Computed lattice parameter b and lattice parameter a of crystals of space group Cmm2

Below you will find 8 crystals of space group Cmm2 with their lattice parameter b and lattice parameter a, all of them computed with AM05 in SIESTA.

| crystal | b (Å) | a (Å) |
|---|---|---|
| HfTiV2Se8 | 8.6677 | 8.640 |
| SiGeSn2O8 | 6.4707 | 6.453 |
| Mg3CdSe2S2 | 8.3221 | 8.318 |
| Mg3HgSe2S2 | 8.3281 | 8.313 |
| HfTiV2O8 | 6.5593 | 6.483 |
| ZrSi2GeO8 | 6.3670 | 6.141 |
| HfSi2GeO8 | 6.3434 | 6.147 |
| Si2GeSnO8 | 6.3052 | 6.162 |

- HfTiV2Se8 has the largest lattice parameter a in the table, 8.640 Å, and ZrSi2GeO8 the smallest, 6.141 Å.
- As a rule, a larger lattice parameter b goes with a larger lattice parameter a in this table, with some exceptions.
- Compare ZrSi2GeO8 and Si2GeSnO8: the lattice parameter b is larger for ZrSi2GeO8 (6.3670 Å, against 6.3052 Å), but the lattice parameter a is smaller (6.141 Å, against 6.162 Å).
- If you separate the 3 crystals that contain selenium from the others, the mean lattice parameter a comes to 8.424 Å for them and 6.277 Å for the rest.